**Calculated density of states near the Fermi level and defect formation energy of titanium vacancies**

Using CP2K and PBE, we calculated the density of states near the Fermi level and defect formation energy for 10 titanium vacancies, and the table shows the results.

| crystal | crystal structure | defect | DOS within 0.4 eV of the Fermi level (states/eV per atom) | defect formation energy (eV) |
|---|---|---|---|---|
| TiOs | CsCl type | Ti vacancy, cell of 31 atoms | 0.39 | 3.612 |
| Ti2CoNiSi8 | Cmmm | Ti vacancy, cell of 23 atoms | 0.41 | 3.974 |
| Ti2CN | P4/mmm | Ti vacancy (next to 4 C and 2 N), cell of 31 atoms | 0.29 | 6.441 |
| Hf2Ti3NbC6 | C2/m | Ti vacancy (site 2 of 2), cell of 23 atoms | 0.32 | 8.628 |
| TiCo2 | cubic Laves | Ti vacancy, cell of 23 atoms | 1.49 | 2.153 |
| TiTaSi4 | F222 | Ti vacancy, cell of 35 atoms | 0.31 | 3.875 |
| HfTiN | Pmn2_1 | Ti vacancy, cell of 23 atoms | 0.58 | 3.652 |
| TiTaNbC3 | P3m1 | Ti vacancy, cell of 23 atoms | 0.27 | 6.384 |
| Ti4H5 | P-42m | Ti vacancy, cell of 35 atoms | 0.54 | 1.573 |
| HfTiN2 | Cmmm | Ti vacancy (site 1 of 2), cell of 23 atoms | 0.33 | 2.336 |

The Ti vacancy in Hf2Ti3NbC6 has the highest defect formation energy in the table, at 8.628 eV, and the Ti vacancy in Ti4H5 the lowest, at 1.573 eV. Look down the table and a trend appears: crystals whose defect formation energy is higher usually have a density of states near the Fermi level that is lower. Compare the Ti vacancy in Ti2CoNiSi8 with the Ti vacancy in HfTiN2. The Ti vacancy in Ti2CoNiSi8 has a higher defect formation energy, 3.974 eV against 2.336 eV, and still its density of states near the Fermi level, at 0.41 states/eV per atom, is higher than that of the Ti vacancy in HfTiN2, at 0.33 states/eV per atom. The 3 crystals that contain carbon have a mean defect formation energy of 7.151 eV, compared with 3.025 eV for the rest. The defect energies are for neutral defects, with atoms exchanged with the pure elements.